Defect formation energy and maximum gap near the Fermi level of point defects in crystals that contain tellurium

Calculated defect formation energy and maximum gap near the Fermi level of 10 point defects in crystals that contain tellurium are given below. Method: PBE+D3(BJ). Program: VASP.

```
crystal      crystal structure                                                                              defect  defect formation energy (eV)  max. gap near the Fermi level (eV)
In4TeSe2S                 P3m1                                    Se-on-S antisite (site 1 of 2), cell of 48 atoms                          0.13                               0.201
Sb4Te3Se3                   Pm                                          Se vacancy (site 5 of 6), cell of 39 atoms                          1.59                               0.201
PbBi4Te7                 P-3m1                                   Te-on-Bi antisite (site 2 of 2), cell of 36 atoms                          1.29                               0.247
Ga2TeS                   P-6m2         Ga interstitial, +1.5% biaxial strain in the (0001) plane, cell of 33 atoms                          1.07                               0.260
BiSb3Te4Se2                 Pm                                          Sb vacancy (site 2 of 3), cell of 29 atoms                          1.84                               0.287
GaTe                      C2/m                                   Ga-on-Te antisite (site 2 of 3), cell of 36 atoms                          1.28                               0.309
Ga2In2TeSe3               P3m1  Ga vacancy (site 2 of 2), −3% biaxial strain in the (0001) plane, cell of 31 atoms                          1.73                               0.333
Ga4TeSe3                  P3m1                                          Ga vacancy (site 1 of 4), cell of 31 atoms                          2.55                               0.536
Mo4TeSe4S3                  Cm                                    S-on-Se antisite (site 3 of 4), cell of 24 atoms                         -0.49                               0.615
Rb2Te             antifluorite                                                        Rb vacancy, cell of 23 atoms                          1.27                               2.006
```

Defect formation energy and maximum gap near the Fermi level show no clear relation in this table.

The defects are neutral. Energies refer to atoms exchanged with the pure elements.